Density of states near the Fermi level and substitution energy of 13 point defects in crystals that contain selenium, from PBEsol calculations in VASP 6.6.1.

| crystal | crystal structure | defect | DOS within 0.4 eV of the Fermi level (states/eV per atom) | substitution energy (eV) |
|---|---|---|---|---|
| NiSe2 | Pa-3 | P-doped, cell of 24 atoms | 0.591 | −0.02 |
| TiSn2Se6 | – | As-doped, sheet, cell of 27 atoms | 0.299 | 1.40 |
| K2Ag8Te3Se3 | Pmm2 | Ba-doped, cell of 32 atoms | 0.288 | −1.92 |
| Cd4SeS3 | R-3m | Br-doped, cell of 32 atoms | 0.065 | −0.36 |
| Nb3ReSe8 | – | Bi-doped, sheet, cell of 36 atoms | 0.370 | 3.37 |
| Cu3Se2 | Cmm2 | I-doped, cell of 30 atoms | 0.448 | 0.29 |
| Hf3Te2Se2S2 | – | As-doped, sheet, cell of 27 atoms | 0.140 | 0.87 |
| NiTeSe | P3m1 | S-doped, cell of 27 atoms | 0.483 | −0.01 |
| Cu2SeBr | R3m | S-doped, cell of 28 atoms | 0.561 | 0.23 |
| YSe | I4/mmm | P-doped, −2.4% biaxial strain in the (001) plane, cell of 32 atoms | 0.463 | −0.21 |
| InAgSe2 | R-3m | Te-doped, cell of 52 atoms | 0.360 | 0.41 |
| MgCr5Se8 | F-43m | Cl-doped, cell of 28 atoms | 0.286 | −0.23 |
| GaCuSe2 | P3m1 | Sn-doped, cell of 36 atoms | 0.161 | 0.64 |

No clear link between density of states near the Fermi level and substitution energy appears here.

Neutral defects only, with energies taken relative to the pure elements as the source and sink of atoms.